### A worked example: maximum gap near the Fermi level and defect formation energy in point defects in crystals that contain silver

Here we look at 11 point defects in crystals that contain silver. For each one, the maximum gap near the Fermi level and defect formation energy were computed with r2SCAN, using the unnamed plane-wave code, and the results are collected in the table.

```
crystal,crystal structure,defect,max. gap near the Fermi level (eV),defect formation energy (eV)
Na3Ag2Cl5,Immm,"Ag vacancy, cell of 29 atoms",3.003,1.0
SrAgBiSe3,P2_1/m,"Bi vacancy, cell of 23 atoms",1.707,3.3
BaAg2O2,I4_1/amd,"Ag interstitial, cell of 31 atoms",1.341,2.4
AgHgAsS3,Cc,"Ag vacancy, cell of 35 atoms",1.239,1.1
ZnGaAgSe3,Cm,"Ga-on-Ag antisite, cell of 36 atoms",0.919,0.9
CuAgBr2,P-4m2,"Ag-on-Cu antisite, cell of 32 atoms",0.773,-0.2
Cs2InAgBr3Cl3,Fmm2,"In interstitial, cell of 31 atoms",0.712,1.6
InAgGeSe4,I-4,"In vacancy, cell of 34 atoms",0.609,3.7
Ag2HgSiTe2Se2,C2,"Se-on-Si antisite, cell of 32 atoms",0.528,2.2
AgBiAsI,R3m,"Bi-on-I antisite, cell of 28 atoms",0.469,1.9
InAgSe2,I-42d,"Cu interstitial, cell of 33 atoms",0.260,1.6
```

The maximum gap near the Fermi level and the defect formation energy do not follow each other in any clear way across these crystals. Group the crystals by whether they contain indium. The 3 that do have a mean maximum gap near the Fermi level of 0.527 eV, the others one of 1.247 eV. Of all the crystals listed, the Ag vacancy in Na3Ag2Cl5 has the largest maximum gap near the Fermi level and the Cu interstitial in InAgSe2 the smallest maximum gap near the Fermi level, with 3.003 eV and 0.260 eV. We treat the defects as neutral, and their energies are given for atoms exchanged with the pure elements.